All values in the table are calculated results: the maximum gap near the Fermi level and maximum atomic spin moment of 6 point defects in crystals that contain fluorine, obtained with PW91 in SIESTA. Before these calculations, the crystal structures had been relaxed with PBEsol.

| crystal | crystal structure | defect | max. gap near the Fermi level (eV) | max. spin moment of an atom (μB) |
|---|---|---|---|---|
| VF2 | P4_2/mnm | C-doped, +0.5% biaxial strain in the (001) plane, cell of 24 atoms | 0.519 | 2.67 |
| LiF | wurtzite | O-doped, cell of 36 atoms | 5.114 | 0.85 |
| KSrCO3F | P-6m2 | N-doped, cell of 42 atoms | 2.993 | 0.76 |
| Cs2PtF6 | Fm-3m | F vacancy, cell of 35 atoms | 1.112 | 0.65 |
| CaF2 | Pnma | F vacancy (3-fold site), cell of 23 atoms | 5.497 | 0.20 |
| SrCaF4 | P4/mmm | Sr vacancy, cell of 47 atoms | 7.067 | 0.17 |

Looking at the maximum gap near the Fermi level, the two ends are the Sr vacancy in SrCaF4 (7.067 eV) and C-doped VF2 (0.519 eV). Most of the time, the crystals whose maximum gap near the Fermi level is larger are the ones whose maximum atomic spin moment is smaller. This does not hold for O-doped LiF and the F vacancy in Cs2PtF6, though: the maximum gap near the Fermi level of O-doped LiF is larger (5.114 eV compared with 1.112 eV), yet its maximum atomic spin moment is larger than that of the F vacancy in Cs2PtF6 (0.85 μB compared with 0.65 μB).